Point defects in crystals that contain tin and their maximum shift of a host atom and defect formation energy

The table lists the maximum shift of a host atom and defect formation energy of 15 point defects in crystals that contain tin. All values were calculated with MACE-MPA-0 in MACE 0.3.16.

| crystal | crystal structure | defect | max. shift of a host atom (Å) | defect formation energy (eV) |
|---|---|---|---|---|
| SiSn | zinc blende | Li interstitial, cell of 33 atoms | 0.05 | -0.2 |
| Si9SnC2 | Cm | H interstitial, cell of 37 atoms | 0.91 | -0.1 |
| In2Ag4SnSb | Pmm2 | Sb-on-Sn antisite, cell of 32 atoms | 0.10 | 0.1 |
| Ge3Sn | Fmm2 | Sn-on-Ge antisite (next to 2 Ge and 2 Sn), cell of 32 atoms | 0.15 | 0.3 |
| Ba3HfSn2O9 | P4/mmm | H interstitial, cell of 31 atoms | 0.30 | 0.3 |
| SiGeSn | P3m1 | Ge vacancy (next to 1 Ge and 3 Sn), cell of 23 atoms | 0.40 | 0.9 |
| Si4GeSn3 | P2 | Si vacancy (site 2 of 3), cell of 31 atoms | 0.73 | 1.0 |
| Ge7Sn | Pmm2 | H interstitial, cell of 33 atoms | 0.39 | 1.0 |
| GeSn | Fmmm | C interstitial, +3% biaxial strain in the (001) plane, cell of 37 atoms | 0.42 | 2.1 |
| Si4SnC5 | P3m1 | C vacancy (site 4 of 5), cell of 29 atoms | 0.17 | 2.3 |
| Sc2Ni2SnTe | R3m | Sc vacancy (site 1 of 2), cell of 23 atoms | 0.09 | 2.6 |
| Cd6SnO8 | Fm-3m | O vacancy (5-fold site), cell of 29 atoms | 0.06 | 3.6 |
| BaSnO3 | Cmmm | O vacancy (site 1 of 2), −1.2% biaxial strain in the (110) plane, cell of 29 atoms | 0.16 | 4.0 |
| Zn2HgSn3P6 | P-4m2 | Sn vacancy (site 2 of 2), cell of 23 atoms | 0.26 | 4.1 |
| Zn4SiSnO8 | I-4 | Zn vacancy, cell of 27 atoms | 0.23 | 5.4 |

The maximum shift of a host atom is largest for the H interstitial in Si9SnC2 (0.91 Å) and smallest for the Li interstitial in SiSn (0.05 Å). The maximum shift of a host atom varies without a clear pattern as the defect formation energy changes.

The defects are neutral. Their energies are for atoms exchanged with the pure elements.